### Table of gap between filled and empty levels and maximum atomic spin moment for point defects in crystals that contain bismuth

For 6 point defects in crystals that contain bismuth, the gap between filled and empty levels and maximum atomic spin moment were calculated with LAK using VASP. The values are given below. All structures were relaxed with PBEsol before these calculations were carried out.

\begin{tabular}{lrrrr}
\hline
crystal & crystal structure & defect & gap between filled and empty levels (eV) & max. spin moment of an atom (μB) \\
\hline
BiSbTe2Se & – & Sn-doped, sheet, cell of 20 atoms & 0.066 & 0.17 \\
NbSi2BiO8 & I-4m2 & P-doped, cell of 36 atoms & 0.605 & 0.33 \\
Bi2SO2 & I4/mmm & N-doped, cell of 25 atoms & 0.000 & 0.15 \\
BiSbTe2S & – & 12.5\% P, sheet & 0.000 & 0.10 \\
BiSbSe3 & – & Ti-doped, sheet, cell of 20 atoms & 0.352 & 0.86 \\
Na2NbBiO6 & R3 & Na vacancy (site 1 of 2), cell of 29 atoms & 0.000 & 0.10 \\
\hline
\end{tabular}

On the whole, maximum atomic spin moment increases along with gap between filled and empty levels: where the gap between filled and empty levels is larger, the maximum atomic spin moment is usually larger too. A counterexample is given by P-doped NbSi2BiO8 and Ti-doped BiSbSe3. Although P-doped NbSi2BiO8 has the larger gap between filled and empty levels (0.605 eV against 0.352 eV), a smaller maximum atomic spin moment is obtained for it (0.33 μB against 0.86 μB).